For 16 crystals that contain germanium, the table reports band gaps as obtained from calculations with PBE0. These calculations were carried out in PySCF. All calculations start from structures that had been relaxed with PBEsol. Unlike the other columns, the mean atomic mass comes from the formula alone.

```
crystal,structure,mean atomic mass (u),band gap (eV)
Ge3SnTe4,Cmmm,105.88,0.000
Si3Ge,P-3m1,39.22,1.614
Ge3SnS4,Cmmm,58.10,0.000
CaGe2,CdI2 type,61.78,0.000
Si2Ge,P-3m1,42.93,1.899
Si2Ge,C2/m,42.93,1.756
SiGeO4,Cmmm,27.45,5.547
SiGe,Pmma,50.36,1.281
Si3Ge5,P-43m,55.93,1.683
Ge3SnSe4,Cmmm,81.56,0.000
GeO2,rutile,34.88,3.952
Ge2Sn2Te3Se,Cm,105.56,0.981
SiGe,Imm2,50.36,1.682
Si5Ge3,Cm,44.79,1.752
Ge5Sn3,P3m1,89.91,0.000
GeS2,I-42d,45.58,4.287
```

The mean atomic mass is almost identical for Si5Ge3 (44.79 u) and GeS2 (45.58 u). The band gap, by contrast, is 1.752 eV for Si5Ge3 and 4.287 eV for GeS2. In most cases, a higher mean atomic mass goes with a smaller band gap. One exception concerns GeS2 and Si3Ge. Of the two, GeS2 has the higher mean atomic mass, at 45.58 u compared with 39.22 u. Its band gap of 4.287 eV is nevertheless larger than the 1.614 eV found for Si3Ge. A further exception is Ge2Sn2Te3Se, which has a higher mean atomic mass than Ge3SnS4 (105.56 u against 58.10 u). Its band gap, however, is larger, at 0.981 eV against 0.000 eV. The mean band gap is 0.196 eV over the 5 crystals that contain tin. Over all other crystals it is 2.314 eV.